The following table gives the maximum zone-centre phonon frequency without LO shift and density of 8 crystals of space group R-3m that contain fluorine, as calculated with r2SCAN in VASP.

```json
[
  {"crystal": "RbBiF4", "max. phonon at Γ, no LO shift (cm⁻¹)": 430, "density (g/cm³)": 5.61},
  {"crystal": "KBiF4", "max. phonon at Γ, no LO shift (cm⁻¹)": 429, "density (g/cm³)": 5.26},
  {"crystal": "BaGeF6", "max. phonon at Γ, no LO shift (cm⁻¹)": 627, "density (g/cm³)": 4.88},
  {"crystal": "CsAsF6", "max. phonon at Γ, no LO shift (cm⁻¹)": 692, "density (g/cm³)": 3.83},
  {"crystal": "CsBiF4", "max. phonon at Γ, no LO shift (cm⁻¹)": 433, "density (g/cm³)": 5.84},
  {"crystal": "BaSiF6", "max. phonon at Γ, no LO shift (cm⁻¹)": 726, "density (g/cm³)": 4.46},
  {"crystal": "AgHF2", "max. phonon at Γ, no LO shift (cm⁻¹)": 1449, "density (g/cm³)": 4.39},
  {"crystal": "YOF", "max. phonon at Γ, no LO shift (cm⁻¹)": 484, "density (g/cm³)": 5.23}
]
```

The density was highest for CsBiF4, at 5.84 g/cm³, and lowest for CsAsF6, at 3.83 g/cm³. Crystals with a higher maximum zone-centre phonon frequency without LO shift generally had a lower density.

An exception to this tendency was CsBiF4: its maximum zone-centre phonon frequency without LO shift was higher than that of KBiF4 (433 cm⁻¹ against 429 cm⁻¹), yet its density was higher (5.84 g/cm³ against 5.26 g/cm³). The series KBiF4 5.26 g/cm³, RbBiF4 5.61 g/cm³, CsBiF4 5.84 g/cm³ showed a density that rose with each step down the group. Among the crystals in the table, 3 contain bismuth. Their mean density was 5.57 g/cm³, while that of the others was 4.56 g/cm³.